# Crystals that contain tantalum: calculated density of states near the Fermi level and formation energy

Using GPAW 26.7.0 with r2SCAN, we calculated the density of states near the Fermi level and formation energy of 10 crystals that contain tantalum, and the results are collected in the table. Only the formula is needed for the mean atomic mass, so it is not a result of the calculations.

```
crystal     structure  DOS within 0.2 eV of the Fermi level (states/eV per atom)  mean atomic mass (u)  formation energy (eV/atom)
Ta3Re7           P3m1                                                       0.84                184.63                       0.143
Ta3Ge3SnC          Cm                                                       0.34                111.43                       0.046
TaW5             Cmmm                                                       0.37                183.36                      −0.037
Ta3Ga           Pm-3n                                                       1.33                153.14                      −0.120
TiTaCo3Ru3      P-4m2                                                       1.13                 88.60                      −0.131
Ta2NbW2C5        C2/m                                                       0.39                 88.25                      −0.356
Ta3Si5Ge           C2                                                       0.31                 83.99                      −0.400
TaN          wurtzite                                                       0.19                 97.48                      −0.906
Ta2Nb2CN3          Cm                                                       0.30                 75.22                      −1.017
YTaN2        P6_3/mmc                                                       0.02                 74.47                      −1.646
```

Formation energy and mean atomic mass tend to rise together here: where the formation energy is higher, the mean atomic mass is usually higher too. Ta2NbW2C5 and TaN run against this tendency: Ta2NbW2C5 has the higher formation energy of the two (−0.356 eV/atom against −0.906 eV/atom), yet its mean atomic mass is lower (88.25 u against 97.48 u).